Calculated values: elastic constant C13 and elastic constant C12 of crystals of space group P3m1

For 13 crystals of space group P3m1 I calculated elastic constant C13 and elastic constant C12 with PBEsol. The runs were done in SIESTA 5.4.2, and the results are in the table. Not all of these crystals are necessarily makeable. The calculations don't address that, and some exist only on paper.

```
crystal     C13 (GPa)  C12 (GPa)
GaInSb2          23.9      31.81
AlInSbN          47.0      56.32
Cd8Te4Se3S       38.0      43.88
Mg2TeS           31.7      36.34
AlGa2SbP2        35.4      46.74
CdPbTe2          25.2      24.16
YGaN2           106.5      91.16
Cd2SeS           43.0      50.35
CdHgS2           48.0      55.31
MgMnO2          106.8     108.26
ScInN2          103.9     120.02
Hg2TeS           38.6      46.62
Al2SbP           32.6      43.78
```

Elastic constant C12 ranges from 24.16 GPa for CdPbTe2 to 120.02 GPa for ScInN2. Crystals with a higher elastic constant C12 tend to have a higher elastic constant C13 as well, though not without exceptions. GaInSb2 and CdPbTe2 do not fit the tendency. The elastic constant C12 of GaInSb2 is higher (31.81 GPa against 24.16 GPa), while its elastic constant C13 is lower (23.9 GPa against 25.2 GPa).